## Comparing density, density of states near the Fermi level and mean nearest-neighbour distance across crystals that contain indium

We calculated the density, density of states near the Fermi level and mean nearest-neighbour distance of 11 crystals that contain indium with PBE. The calculations were run in VASP. The results are in the table. The mean atomic mass follows from the formula alone. It is not a result of the calculations.

| crystal | density (g/cm³) | mean atomic mass (u) | DOS within 0.2 eV of the Fermi level (states/eV per atom) | mean nearest-neighbour distance (Å) |
|---|---|---|---|---|
| Al2In3BiAs4 (R3m) | 5.2 | 90.7 | 0.10 | 2.61 |
| InB4Sb4As (R3m) | 5.7 | 72.0 | 0.24 | 2.30 |
| In3As2N (Immm) | 7.0 | 84.7 | 0.26 | 2.57 |
| Sr2In2SnPb (P3m1) | 6.0 | 121.8 | 0.31 | 3.13 |
| InCu4Ge (P-6m2) | 8.2 | 73.6 | 0.31 | 2.57 |
| In4CuAg3 (Pmm2) | 8.2 | 105.8 | 0.38 | 2.85 |
| In2Cd3 (P-3m1) | 7.0 | 113.4 | 0.40 | 3.03 |
| In2Pd3 (R-3m) | 10.2 | 109.8 | 0.41 | 2.73 |
| GaIn7 (Cmmm) | 6.9 | 109.2 | 0.46 | 3.24 |
| LuYIn2 (Heusler) | 7.9 | 123.4 | 0.61 | 3.23 |
| Mg2MnIn (Heusler) | 4.5 | 54.6 | 0.64 | 2.97 |

In the table, the density of states near the Fermi level ranges from 0.10 states/eV per atom for Al2In3BiAs4 to 0.64 states/eV per atom for Mg2MnIn. So Mg2MnIn has the highest density of states near the Fermi level and Al2In3BiAs4 the lowest density of states near the Fermi level. There is a trend in the table. Crystals with a larger mean nearest-neighbour distance tend to have a higher density of states near the Fermi level. The trend does not hold for Sr2In2SnPb and In2Pd3. Sr2In2SnPb has a mean nearest-neighbour distance of 3.13 Å and In2Pd3 one of 2.73 Å. Still, the density of states near the Fermi level of Sr2In2SnPb is lower: 0.31 states/eV per atom against 0.41 states/eV per atom. 3 crystals in the table contain arsenic. Their mean density of states near the Fermi level is 0.20 states/eV per atom. The other crystals have a mean density of states near the Fermi level of 0.44 states/eV per atom.